The table below lists the change in volume per atom, distance to the site's neighbours and substitution energy of 14 point defects in crystals that contain oxygen, all calculated with r2SCAN in the unnamed code.

```
crystal     crystal structure                      defect  change in volume (%)  mean distance to neighbours (Å)  substitution energy (eV)
Ca2Sn3O8                 C2/m  Ta-doped, cell of 26 atoms                  0.85                           2.0134                    −2.482
Mg2Zn3CdO6                 Cm   Y-doped, cell of 36 atoms                  3.20                           2.1376                    −0.901
SrHfO3                   Pnma  Zr-doped, cell of 40 atoms                  0.22                           2.0958                     0.287
TaNO                   P2_1/c   F-doped, cell of 24 atoms                  0.57                           2.1830                     0.683
CoPtO2                   R-3m  Ag-doped, cell of 28 atoms                  1.00                           2.0997                     0.804
BaNiO2                   Cmcm  Cu-doped, cell of 32 atoms                  0.34                           1.9580                     0.826
CsPH2O4                P2_1/m  Si-doped, cell of 32 atoms                  4.67                           1.6251                     1.008
InCuO2                   R-3m  Se-doped, cell of 28 atoms                  4.90                           2.1049                     3.336
Sr3Ti2O7               I4/mmm  Se-doped, cell of 48 atoms                  3.83                           2.4102                     5.508
Y2O3                    P-3m1  Ba-doped, cell of 45 atoms                  2.67                           2.6306                     5.670
Sr3V2O8                  R-3m  In-doped, cell of 26 atoms                 −1.12                           2.7046                     5.861
Ta2O5                    Cmmm  As-doped, cell of 28 atoms                  5.28                           2.4489                     6.956
TiO2                 I4_1/amd  Rh-doped, cell of 30 atoms                  0.41                           1.9736                     8.734
PbTiO3                   P4mm  Ag-doped, cell of 40 atoms                  0.81                           2.0685                    11.758
```

For these crystals, the distance to the site's neighbours and the substitution energy appear to vary independently of each other. The substitution energy is highest for Ag-doped PbTiO3, at 11.758 eV, and lowest for Ta-doped Ca2Sn3O8, at −2.482 eV. Although Ag-doped CoPtO2 and Ag-doped PbTiO3 agree closely in distance to the site's neighbours (2.0997 Å and 2.0685 Å), the substitution energy of Ag-doped CoPtO2 is 0.804 eV and that of Ag-doped PbTiO3 is 11.758 eV.

The defects are neutral, and their energies are for atoms exchanged with the pure elements.